Calculated elastic constant C11, lattice parameter a and transverse speed of sound of crystals of the CsCl type that contain nickel

Calculations with PET-OMat-S in UPET 0.3.1 provide the elastic constant C11, lattice parameter a and transverse speed of sound of the 6 crystals of the CsCl type that contain nickel gathered in the table below.

| crystal | C11 (GPa) | a (Å) | transverse speed of sound (km/s) |
|---|---|---|---|
| BeNi | 240.9 | 2.603 | 3.70 |
| AlNi | 204.5 | 2.886 | 3.52 |
| NiB | 316.3 | 2.513 | 2.50 |
| TiNi | 179.0 | 3.004 | 2.24 |
| InNi | 142.0 | 3.147 | 2.05 |
| ZrNi | 143.1 | 3.206 | 1.56 |

Of the crystals listed, ZrNi has the largest lattice parameter a, 3.206 Å, and NiB the smallest, at 2.513 Å. The elastic constant C11 and the lattice parameter a tend to run in opposite directions: where the elastic constant C11 is higher, the lattice parameter a is mostly smaller. The tendency does not hold everywhere. Compared with InNi, ZrNi has the higher elastic constant C11 (143.1 GPa against 142.0 GPa) but a lattice parameter a that is larger, 3.206 Å against 3.147 Å.